# Table of band gaps for crystals that contain oxygen

For 10 crystals that contain oxygen, we worked out the band gaps. The method was PBE, and the program was GPAW. The table shows the values. The structures used here come from an earlier relaxation with PBEsol. We did not calculate the mean atomic mass. It comes directly from the formula of each crystal.

| crystal | mean atomic mass (u) | band gap (eV) |
|---|---|---|
| La2AlBiO6 (P4/mmm) | 60.98 | 0.0 |
| TiGe3O8 (Cmmm) | 32.81 | 1.6 |
| Mg3Pb2As2O2 (I4/mmm) | 74.35 | 0.0 |
| TaNbO3 (Cm) | 64.37 | 0.0 |
| AlGaO3 (R3) | 28.94 | 4.0 |
| RbTlAu2O4 (Amm2) | 93.47 | 1.3 |
| ZrPbO4 (I4_1/amd) | 60.40 | 1.1 |
| Na2TiO3 (Immm) | 23.64 | 1.4 |
| In2O3 (Pnma) | 55.53 | 0.4 |
| Ge6O (P-31c) | 64.54 | 0.0 |

In most cases, a larger band gap goes with a lower mean atomic mass. There may be exceptions. The trend does not hold for RbTlAu2O4 and La2AlBiO6. RbTlAu2O4 has a band gap of 1.3 eV and La2AlBiO6 one of 0.0 eV. Still, the mean atomic mass of RbTlAu2O4 is higher: 93.47 u against 60.98 u.